**Point defects in crystals that contain antimony: change in volume per atom and distance to the site's neighbours**

We calculate the change in volume per atom and distance to the site's neighbours of 10 point defects in crystals that contain antimony with PBEsol, using VASP 6.6.1, and collect the results below.

| crystal | crystal structure | defect | change in volume (%) | mean distance to neighbours (Å) |
|---|---|---|---|---|
| K2NbSbO6 | Amm2 | 16.7% N | 1.8 | 2.022 |
| Ga4SbAs2P | P3m1 | Se-doped, cell of 32 atoms | 1.4 | 2.601 |
| AlIn2SbAs2 | P3m1 | Mg-doped, cell of 24 atoms | 0.9 | 2.712 |
| Na3Sb | P6_3/mmc | Pb-doped, cell of 24 atoms | 0.8 | 3.367 |
| GaAlSb2 | Pmc2_1 | Ge-doped, cell of 32 atoms | 0.8 | 2.698 |
| MgSnSb2 | R3m | Bi-doped, cell of 28 atoms | 0.7 | 3.033 |
| GaIn3SbP3 | Pmm2 | 16.7% Sn | 0.6 | 2.723 |
| GaInSbP | P3m1 | 11.1% Si | -0.5 | 2.489 |
| InSb | wurtzite | Si-doped, cell of 36 atoms | -0.9 | 2.652 |
| Ga2InSb3 | P3m1 | 16.7% Si | -4.6 | 2.551 |

The change in volume per atom ranges from -4.6 % for Ga2InSb3 with 16.7% Si up to 1.8 % for K2NbSbO6 with 16.7% N. Across the table, the change in volume per atom and the distance to the site's neighbours vary without a clear connection. Splitting the table, the 5 crystals that contain indium give a mean change in volume per atom of -0.9 %, the remaining ones 1.1 %.